VASP 6.6.1 was used to calculate transverse speed of sound, elastic constant C33, elastic constant C13 and formation energy at the r2SCAN level for 6 crystals that contain magnesium, and the table reports the values obtained.

| crystal | structure | transverse speed of sound (km/s) | C33 (GPa) | C13 (GPa) | formation energy (eV/atom) |
|---|---|---|---|---|---|
| MgHgPb2As4 | I-4 | 1.759 | 66 | 39.4 | −0.098 |
| SrMg2Bi2 | P-3m1 | 2.120 | 65 | 19.0 | −0.760 |
| MgSnAs2 | I-42d | 2.394 | 74 | 43.7 | −0.421 |
| Mg2ScCuS4 | I-42m | 2.630 | 84 | 59.7 | −1.484 |
| CaMg2Sb2 | P-3m1 | 2.754 | 74 | 21.9 | −0.880 |
| MgSb2O6 | P-42_1m | 3.927 | 317 | 111.3 | −1.885 |

Crystals with a higher formation energy mostly have a lower transverse speed of sound. The tendency does not hold for MgSnAs2 compared with SrMg2Bi2. Although the formation energy of MgSnAs2 is higher (−0.421 eV/atom against −0.760 eV/atom), its transverse speed of sound, 2.394 km/s, is higher than the 2.120 km/s of SrMg2Bi2. Formation energy ranges from −1.885 eV/atom for MgSb2O6 to −0.098 eV/atom for MgHgPb2As4.